## Palladium vacancies compared by outward shift of the neighbours, defect formation energy and maximum shift of a host atom

The values in the following table, the outward shift of the neighbours, defect formation energy and maximum shift of a host atom of 20 palladium vacancies, were obtained from PBEsol calculations in Quantum ESPRESSO.

```
crystal   crystal structure                                                                  defect  mean outward shift of neighbours (Å)  defect formation energy (eV)  max. shift of a host atom (Å)
AlPd              CsCl type                                            Pd vacancy, cell of 31 atoms                                  -0.1                          0.06                           0.07
PdTe              NiAs type                                            Pd vacancy, cell of 31 atoms                                   0.0                          0.53                           0.11
Au3Pd                I4/mmm                                            Pd vacancy, cell of 31 atoms                                   0.0                          0.64                           0.04
AuPd3Sn2              P-3m1                             Pd vacancy (14-fold site), cell of 35 atoms                                   0.0                          0.80                           0.16
BaPd2As2             P4/mmm                                            Pd vacancy, cell of 29 atoms                                   0.0                          0.90                           0.07
SrPd2           cubic Laves                                            Pd vacancy, cell of 23 atoms                                   0.0                          0.93                           0.03
PdPtGe                P-62m                                            Pd vacancy, cell of 26 atoms                                   0.0                          1.03                           0.10
PdPt                   R-3m                                            Pd vacancy, cell of 31 atoms                                  -0.1                          1.12                           0.06
Pd2Si                I4/mmm   Pd vacancy, +1.5% biaxial strain in the (001) plane, cell of 23 atoms                                   0.0                          1.12                           0.05
Li2CdPd             Heusler                                            Pd vacancy, cell of 31 atoms                                   0.0                          1.16                           0.13
Pd                 P6_3/mmc                              Pd vacancy (site 1 of 2), cell of 35 atoms                                   0.0                          1.43                           0.05
LiPd7                 Fm-3m                   Pd vacancy (next to 2 Li and 10 Pd), cell of 31 atoms                                   0.0                          1.44                           0.06
LiGaPd2             Heusler                                            Pd vacancy, cell of 31 atoms                                  -0.1                          1.48                           0.18
TiPd3            Cu3Au type                                            Pd vacancy, cell of 31 atoms                                   0.0                          1.51                           0.05
Y3Pd4                   R-3                              Pd vacancy (site 1 of 3), cell of 27 atoms                                   0.0                          1.58                           0.07
Fe2PdPt              I4/mmm                                            Pd vacancy, cell of 31 atoms                                   0.0                          2.25                           0.05
MnPd                 P4/mmm                                            Pd vacancy, cell of 31 atoms                                   0.0                          2.41                           0.05
ZrPd3            Cu3Au type                                            Pd vacancy, cell of 31 atoms                                   0.0                          2.46                           0.06
PdF3                   R-3c                                            Pd vacancy, cell of 31 atoms                                   0.2                          3.37                           0.21
K2PdCl4              P4/mmm  Pd vacancy, +0.75% biaxial strain in the (001) plane, cell of 27 atoms                                   0.2                          3.53                           0.19
```

Knowing the outward shift of the neighbours of one of these crystals tells us little about its maximum shift of a host atom. The maximum shift of a host atom ranges from 0.03 Å for the Pd vacancy in SrPd2 up to 0.21 Å for the Pd vacancy in PdF3.